For 14 crystals that contain tin, the density and volume per atom were calculated with PBEsol using GPAW, and the results are collected in the following table. The mean atomic mass given in the table is not a calculated result but follows directly from the chemical formula.

\begin{tabular}{lrrr}
\hline
crystal & density (g/cm³) & volume per atom (Å³) & mean atomic mass (u) \\
\hline
Ge2SnSe3 (Cm) & 5.921 & 23.4 & 83.48 \\
CdRh2Sn (Heusler) & 11.249 & 16.1 & 109.23 \\
ZrSnTeSeS2 (Pc) & 5.146 & 25.8 & 80.10 \\
Si7Sn (Pm) & 3.031 & 21.6 & 39.41 \\
Co4GeSn (P-6m2) & 9.638 & 12.3 & 71.18 \\
LaPt2GeSn (Pmm2) & 11.566 & 20.7 & 144.08 \\
Sn8Pb2Te8SeS (Cmmm) & 6.857 & 30.2 & 124.80 \\
Sr2HfSnO6 (I4/m) & 7.051 & 13.4 & 56.84 \\
In2Sn2IBrO6 (Fmmm) & 6.526 & 16.3 & 64.15 \\
Ni3Sn (Pmmn) & 9.863 & 12.4 & 73.70 \\
In5Cu2Sn (P4mm) & 8.025 & 21.2 & 102.49 \\
Cu2ZnSnSe4 (I-4) & 5.728 & 22.7 & 78.38 \\
Si5GeSn2 (Cm) & 3.966 & 23.6 & 56.31 \\
TiSnO4 (P-3m1) & 2.415 & 26.4 & 38.43 \\
\hline
\end{tabular}

Of the crystals listed, LaPt2GeSn has the highest density (11.566 g/cm³), while the lowest density belongs to TiSnO4 (2.415 g/cm³). In these crystals, a higher density generally goes along with a smaller volume per atom. Comparing Sn8Pb2Te8SeS with Si7Sn shows a departure from the tendency: Sn8Pb2Te8SeS has the higher density (6.857 g/cm³ versus 3.031 g/cm³) but the larger volume per atom (30.2 Å³ versus 21.6 Å³). The higher density of Sn8Pb2Te8SeS compared with Si7Sn comes from its heavier atoms, with a mean atomic mass of 124.80 u against 39.41 u. This outweighs the larger volume per atom of Sn8Pb2Te8SeS, since density is mean atomic mass divided by volume per atom.